Table: density and lattice parameter a of crystals of space group I-4

This entry records the density and lattice parameter a of 7 crystals of space group I-4. The values came from LDA calculations run in ABINIT.

```
crystal     density (g/cm³)   a (Å)
ZnIn2Te4                6.0  6.0315
AlInCu2Te4              5.9  6.0271
Zr2SiGeO8               5.8  4.7637
Ga2CdS4                 4.2  5.4316
BAsO4                   3.7  4.4391
BNO4                    3.2  3.9509
BPO4                    2.9  4.3094
```

The density was highest for ZnIn2Te4 (6.0 g/cm³) and lowest for BPO4 (2.9 g/cm³). The table showed a tendency for the lattice parameter a to be larger in crystals whose density was higher. Zr2SiGeO8 and Ga2CdS4 were one exception. Although Zr2SiGeO8 had the higher density (5.8 g/cm³, against 4.2 g/cm³ for Ga2CdS4), its lattice parameter a of 4.7637 Å was smaller than the 5.4316 Å of Ga2CdS4. Averaged over the 3 crystals that contain boron, the density was 3.3 g/cm³, against 5.5 g/cm³ for the rest. The density did not follow a single direction down the group: BNO4 3.2 g/cm³, BPO4 2.9 g/cm³, BAsO4 3.7 g/cm³.